Recorded below are the density of states near the Fermi level and volume per atom of 11 crystals of four elements. Every value was calculated with PBEsol using VASP.

| crystal | DOS within 0.2 eV of the Fermi level (states/eV per atom) | volume per atom (Å³) |
|---|---|---|
| Mn6GaInN2 (P4/mmm) | 0.80 | 10.8 |
| CoAgSi2As2 (R3m) | 0.45 | 16.5 |
| MgCuPdSn (F-43m) | 0.25 | 16.1 |
| CdSnAsP (R3m) | 0.24 | 26.7 |
| YbZrS2F2 (P4mm) | 0.07 | 14.3 |
| ZrHf2CN2 (Imm2) | 0.26 | 11.8 |
| Zr2Hf3C4N (R3m) | 0.16 | 12.3 |
| CoRuSi2Sb2 (R3m) | 0.31 | 17.1 |
| CdCu2SnO4 (I4mm) | 0.39 | 12.3 |
| InCu2Au2Sb (I4mm) | 0.30 | 17.7 |
| Ga4SbAsP4 (R3m) | 0.30 | 22.3 |

No clear relation between the density of states near the Fermi level and the volume per atom appears in this table. The 3 crystals that contain arsenic have a mean volume per atom of 21.8 Å³, the remainder one of 14.1 Å³.